Energy above the bulk and mean nearest-neighbour distance of single layers that contain sulfur

This entry gives energy above the bulk and mean nearest-neighbour distance for 10 single layers that contain sulfur. The values come from PET-MAD-S 1.6+D3(BJ) calculations in UPET.

```
crystal     energy above the bulk (J/m²)  mean nearest-neighbour distance (Å)
Hf4PtSe2S8                         0.344                               2.5150
Sn4Se5S3                           0.296                               2.6344
MgAu2SiS4                          0.410                               2.2271
Sb4Te4SeS                          0.383                               2.8786
Mo4Se5S3                           0.425                               2.4522
W3SeS5                             0.492                               2.4193
ZrHf4S10                           0.338                               2.5424
HfPtS4                             0.387                               2.4390
ZrS2                               0.354                               2.5676
HfPtSe2S2                          0.388                               2.4744
```

A higher energy above the bulk mostly goes with a smaller mean nearest-neighbour distance in this table. An example that breaks the trend is Sb4Te4SeS, whose energy above the bulk of 0.383 J/m² is higher than the 0.338 J/m² of ZrHf4S10, but whose mean nearest-neighbour distance of 2.8786 Å is larger than the 2.5424 Å of ZrHf4S10. The mean nearest-neighbour distance of Sb4Te4SeS is 2.8786 Å, the largest here. The mean nearest-neighbour distance of MgAu2SiS4 is 2.2271 Å, the smallest here.